Below are the change in volume per atom and distance to the site's neighbours of 14 point defects in crystals that contain silver. All values come from calculations with SevenNet-0 in SevenNet 0.13.0.

| crystal | crystal structure | defect | change in volume (%) | mean distance to neighbours (Å) |
|---|---|---|---|---|
| K2AgBi | Cmcm | 12.5% Ge | -1.2 | 2.5615 |
| K2AgAs | Cmcm | 12.5% Sn | 1.9 | 2.7156 |
| Al4Ag3 | R3m | Si-doped, cell of 28 atoms | -0.3 | 2.8792 |
| Cu5AgI6 | Pm | 8.33% Te | -0.4 | 2.5518 |
| AgGaS2 | I-42d | Cd-doped, cell of 32 atoms | 1.6 | 2.5363 |
| AlGaAg2Se4 | I-4 | Cd-doped, cell of 32 atoms | 1.4 | 2.6491 |
| AlAgO2 | P6_3/mmc | Se-doped, cell of 32 atoms | 5.5 | 2.4621 |
| Ag | hcp | 6.25% In | 1.4 | 2.9816 |
| AgPtBi2 | P-3m1 | Sb-doped, cell of 36 atoms | -0.5 | 2.8498 |
| VCdAgO4 | Pnma | Cu-doped, cell of 28 atoms | -1.3 | 2.1864 |
| CuAg2Sn | Pmmn | 25% In | -0.5 | 2.9277 |
| NaAgCl2 | P3m1 | 11.1% Cd | 0.4 | 2.6974 |
| Cu5AgSn2 | Pmm2 | 12.5% Cd | -0.3 | 2.8435 |
| Al6NiAg2Pt | Cm | 5.56% Si | 0.5 | 2.9941 |

Across this set, the distance to the site's neighbours does not follow the change in volume per atom in any clear way. Of all entries, Al6NiAg2Pt with 5.56% Si shows the largest distance to the site's neighbours and Cu-doped VCdAgO4 the smallest, with 2.9941 Å and 2.1864 Å respectively.